Each row is one of 16 crystals that contain indium. The columns give the Debye temperature and maximum zone-centre phonon frequency without LO shift. These are calculated values (PBEsol, Quantum ESPRESSO 7.5).

```
crystal       structure  elastic Debye temperature (K)  max. phonon at Γ, no LO shift (cm⁻¹)
HfInAu     half-Heusler                            257                                 162.6
ZrInCu2         Heusler                            336                                 193.4
Ga2InSb3          I-4m2                            228                                 209.0
In3SbP2           I-4m2                            246                                 299.4
InP            P4_2/mnm                            248                                 342.1
LiIn2Ru         Heusler                            306                                 348.2
Al3InAs4          P-43m                            331                                 360.8
LaScInN3           Imm2                            324                                 494.0
ScInN2           P4/mmm                            622                                 506.6
LiInO2         I4_1/amd                            467                                 539.1
Y2InN3            P-3m1                            519                                 561.0
Y3Sc2InN6         P-3m1                            625                                 587.4
AlGaInN3             Cm                            565                                 692.1
MgAlInO4            R3m                            552                                 703.9
AlGaIn2O6         P-6m2                            543                                 717.7
InB3P4            P-4m2                            622                                 729.5
```

As a rule, a higher Debye temperature comes with a higher maximum zone-centre phonon frequency without LO shift. There may be exceptions. Not all crystals follow it. ScInN2 has a higher Debye temperature than AlGaIn2O6, 622 K versus 543 K. Its maximum zone-centre phonon frequency without LO shift, however, is lower: 506.6 cm⁻¹ versus 717.7 cm⁻¹. Likewise, ZrInCu2 does not follow the trend when set against InP. Its Debye temperature is higher (336 K versus 248 K). But its maximum zone-centre phonon frequency without LO shift is lower (193.4 cm⁻¹ versus 342.1 cm⁻¹). The mean maximum zone-centre phonon frequency without LO shift is 653.6 cm⁻¹ for the 3 crystals that contain oxygen. It is 422.0 cm⁻¹ for the remaining crystals. Of all crystals in the table, InB3P4 has the highest maximum zone-centre phonon frequency without LO shift (729.5 cm⁻¹). HfInAu has the lowest maximum zone-centre phonon frequency without LO shift (162.6 cm⁻¹). These calculations do not show whether all of these crystals can be made. Some exist only on paper.